We calculated gap between filled and empty levels and maximum atomic spin moment for 9 point defects in crystals that contain phosphorus. The runs used PBE0 in VASP. Results are in the table. The input structures had already been relaxed using PBE.

| crystal | crystal structure | defect | gap between filled and empty levels (eV) | max. spin moment of an atom (μB) |
|---|---|---|---|---|
| AlInAsP | P3m1 | S-doped, cell of 36 atoms | 0.48 | 0.038 |
| AlP | zinc blende | Cd-doped, cell of 54 atoms | 0.82 | 0.074 |
| Ga3In2P5 | Cm | 11.1% Pb | 0.75 | 0.079 |
| AlIn2As2P | Cm | Al-on-P antisite, cell of 36 atoms | 1.23 | 0.153 |
| Al2SbP | P-4m2 | Al-on-Sb antisite, cell of 32 atoms | 1.22 | 0.154 |
| Al5As3P2 | R3m | Al-on-P antisite (site 2 of 2), cell of 70 atoms | 1.27 | 0.164 |
| Al4InAs2P3 | R3m | Ge-doped, cell of 30 atoms | 0.00 | 0.168 |
| Al2AsP | P-4m2 | 12.5% Ge | 0.00 | 0.250 |
| AlGaInP3 | Cm | Ga vacancy, cell of 35 atoms | 1.32 | 0.274 |

There is no clear trend between the maximum atomic spin moment and the gap between filled and empty levels here.